## A survey of crystals of space group P6/mmm that contain phosphorus: computed mean nearest-neighbour distance, lattice parameter c and density of states near the Fermi level

For 9 crystals of space group P6/mmm that contain phosphorus, the mean nearest-neighbour distance, lattice parameter c and density of states near the Fermi level listed in the table are results of calculations carried out with VASP at the r2SCAN level.

| crystal | mean nearest-neighbour distance (Å) | c (Å) | DOS within 0.2 eV of the Fermi level (states/eV per atom) |
|---|---|---|---|
| HfP2 | 2.531 | 3.3034 | 0.57 |
| AlP2 | 2.512 | 3.2352 | 0.37 |
| MoP2 | 2.482 | 2.9103 | 0.55 |
| Ag2P | 2.726 | 2.7453 | 0.36 |
| TaP2 | 2.537 | 2.9329 | 0.59 |
| YP2 | 2.611 | 3.7546 | 0.36 |
| NbP2 | 2.533 | 2.9770 | 0.64 |
| ZrP2 | 2.540 | 3.4039 | 0.54 |
| ScP2 | 2.534 | 3.5192 | 0.43 |

At one end of the range of lattice parameters c stands YP2 with 3.7546 Å, at the other Ag2P with 2.7453 Å. Within this table, the density of states near the Fermi level and the lattice parameter c show no clear relation to each other.